**Crystals of two elements: formation energy and mean nearest-neighbour distance**

Below are the formation energy and mean nearest-neighbour distance of 19 crystals of two elements. They were calculated with PET-OMat-S. The program was UPET 0.3.1.

| crystal | structure | formation energy (eV/atom) | mean nearest-neighbour distance (Å) |
|---|---|---|---|
| AlPb | R-3m | 0.292 | 3.249 |
| NiS | wurtzite | -0.324 | 2.176 |
| Mg3Cd | P6_3/mmc | -0.076 | 3.118 |
| TiAl3 | C2/m | -0.159 | 2.777 |
| Pt2Rh | Immm | -0.021 | 2.754 |
| SiSn3 | P6_3mc | 0.120 | 2.693 |
| TaFe | Cmmm | 0.051 | 2.563 |
| Nb4C3 | R-3m | -0.518 | 2.209 |
| PdSe | NiAs type | -0.264 | 2.659 |
| MoB4 | Immm | -0.126 | 1.871 |
| ZrAg | P4/nmm | -0.138 | 2.923 |
| Ca2Sb | I4/mmm | -0.872 | 3.222 |
| FeCo | CsCl type | -0.059 | 2.461 |
| Mo3Si | Pm-3n | -0.329 | 2.524 |
| Y3Ga8 | Immm | -0.527 | 2.656 |
| CoPd3 | P6_3/mmc | 0.044 | 2.697 |
| CdS | NiAs type | -0.469 | 2.767 |
| Nb4Se3 | R-3m | -0.221 | 2.679 |
| La3Ni2 | R-3 | -0.259 | 2.854 |

The formation energy ranges from -0.872 eV/atom for Ca2Sb to 0.292 eV/atom for AlPb. Knowing the mean nearest-neighbour distance of a crystal here says little about its formation energy. Y3Ga8 and CoPd3 have nearly the same mean nearest-neighbour distance, 2.656 Å and 2.697 Å. Their formation energy differs clearly, with -0.527 eV/atom against 0.044 eV/atom.